# Table of Poisson's ratio and mean nearest-neighbour distance for crystals of space group P-3m1

This table contains calculated values of Poisson's ratio and mean nearest-neighbour distance for 11 crystals of space group P-3m1. The calculations used MACE-MPA-0 and were carried out in MACE 0.3.16. Unlike the other quantities, the mean atomic mass requires no calculation of the crystal. It is fixed by the formula.

```
crystal     Poisson's ratio  mean nearest-neighbour distance (Å)  mean atomic mass (u)
Ti3CN2                0.213                                 2.12                    31
Pb3SeS2               0.286                                 3.03                   127
YScAl2O6              0.287                                 1.94                    28
MgBe2As2              0.296                                 2.41                    38
CrMo3N4               0.298                                 2.13                    49
TiTaN2                0.299                                 2.18                    64
CaMg2Ni3H9            0.306                                 1.83                    18
TaVN2                 0.313                                 2.14                    65
Fe3Co2Ni              0.321                                 2.47                    57
Ni3AuSn2              0.393                                 2.62                   102
HfTa2N3               0.402                                 2.22                    97
```

Mean nearest-neighbour distance ranges from 1.83 Å for CaMg2Ni3H9 to 3.03 Å for Pb3SeS2. In general, where the mean nearest-neighbour distance is larger, the mean atomic mass is higher too. The tendency does not hold for MgBe2As2 compared with TaVN2. Although the mean nearest-neighbour distance of MgBe2As2 is larger (2.41 Å against 2.14 Å), its mean atomic mass, 38 u, is lower than the 65 u of TaVN2. Fe3Co2Ni and HfTa2N3 also run counter to the tendency. Of the two, Fe3Co2Ni has the larger mean nearest-neighbour distance (2.47 Å versus 2.22 Å), while its mean atomic mass is lower (57 u versus 97 u).